**Point defects in crystals that contain aluminium: maximum atomic spin moment and density of states near the Fermi level**

Listed below are maximum atomic spin moment and density of states near the Fermi level of 7 point defects in crystals that contain aluminium. Every value was calculated with optB88-vdW using SIESTA. The crystal structures were relaxed beforehand with another method, PBEsol.

| crystal | crystal structure | defect | max. spin moment of an atom (μB) | DOS within 0.4 eV of the Fermi level (states/eV per atom) |
|---|---|---|---|---|
| AlCo | R-3m | Ru-doped, cell of 32 atoms | 0.49 | 0.96 |
| Al2CoNi | P2/m | Pd-doped, cell of 32 atoms | 0.54 | 0.73 |
| Ti4Nb3Al9 | P4/mmm | Mn-doped, cell of 32 atoms | 2.57 | 0.62 |
| Al2CuO4 | spinel | Ag-doped, cell of 28 atoms | 0.54 | 0.59 |
| Al4Co3Ir | P4/mmm | 16.7% Mn | 0.51 | 0.52 |
| Al2CoCu | P4/mmm | Cd-doped, cell of 32 atoms | 0.00 | 0.45 |
| Al4SbP3 | R3m | Fe-doped, cell of 32 atoms | 3.09 | 0.16 |

With 3.09 μB, Fe-doped Al4SbP3 has the largest maximum atomic spin moment in the table, while Cd-doped Al2CoCu has the smallest, 0.00 μB. In this table the maximum atomic spin moment and the density of states near the Fermi level show no clear relation. For the 4 crystals that contain cobalt, the mean maximum atomic spin moment comes to 0.39 μB. The other crystals give a mean of 2.07 μB.